# Band gap and ionisation energy of sheets that contain oxygen

This memo covers 16 sheets that contain oxygen. Their band gap and ionisation energy come from r2SCAN calculations run in GPAW 26.7.0 and are given in the table that follows. The structures used here were first relaxed with PBEsol. The tabulated values were then calculated on those fixed structures.

| crystal | band gap (eV) | ionisation energy (eV) |
|---|---|---|
| ZrTe2O8 | 3.39 | 9.45 |
| ZrMo2O8 | 3.67 | 9.20 |
| GaClO | 1.75 | 8.42 |
| InClO | 3.36 | 8.02 |
| YBrO | 5.44 | 7.55 |
| BiBrO | 2.86 | 7.45 |
| MoO2 | 1.10 | 6.94 |
| SbBrO | 2.06 | 6.86 |
| Na2SnH6O6 | 4.73 | 6.34 |
| TiGeO3 | 2.03 | 6.04 |
| GeO | 2.63 | 5.88 |
| SnO | 3.42 | 5.79 |
| GeSn3O4 | 3.18 | 5.74 |
| MgTiO3 | 4.02 | 5.45 |
| PbO | 3.11 | 4.89 |
| ZnO | 1.14 | 4.21 |

Of the crystals listed, YBrO has the largest band gap (5.44 eV) and MoO2 has the smallest band gap (1.10 eV). No clear trend links ionisation energy to band gap in this set of crystals. YBrO and BiBrO have nearly the same ionisation energy (7.55 eV and 7.45 eV), but clearly different band gap: 5.44 eV against 2.86 eV.